# Table: mean nearest-neighbour distance, density and formation energy of crystals of space group Fd-3m

For 13 crystals of space group Fd-3m, we calculated the mean nearest-neighbour distance, density and formation energy with MACE-MPA-0+D3(BJ), using MACE 0.3.16. The results are collected in the following table. The mean atomic mass in the table is not a calculated result. It follows directly from the formula.

```
crystal   mean nearest-neighbour distance (Å)  density (g/cm³)  mean atomic mass (u)  formation energy (eV/atom)
CO2                                    1.3597              2.4                    15                     -0.4433
GeO2                                   1.7292              2.7                    35                     -1.6686
SnO2                                   1.9366              2.8                    50                     -1.3358
Si3N4                                  1.8102              4.0                    20                     -1.1960
SnS2                                   2.5736              4.5                    61                     -0.5569
Sb2O3                                  2.0106              5.5                    58                     -1.5228
NaTaO3                                 2.1149              5.9                    50                     -2.7423
La2Si2O7                               1.9564              6.0                    41                     -3.1356
ScInN2                                 2.2642              6.6                    47                     -0.9716
La2AsN                                 2.7750              6.7                    92                     -1.4106
Sr2Ta2O7                               2.0911              7.0                    59                     -3.2247
Ba2Ta2O7                               2.1361              7.5                    68                     -3.0547
Bi2O3                                  2.1530              8.7                    93                     -1.3836
```

The largest mean nearest-neighbour distance in the table belongs to La2AsN, with 2.7750 Å, and the smallest to CO2, with 1.3597 Å. In most cases, the crystal with the higher mean atomic mass also has the larger mean nearest-neighbour distance. An exception: Sr2Ta2O7 has a mean atomic mass of 59 u and ScInN2 one of 47 u, so the mean atomic mass of Sr2Ta2O7 is higher. Even so, the mean nearest-neighbour distance of Sr2Ta2O7 (2.0911 Å) is smaller than that of ScInN2 (2.2642 Å).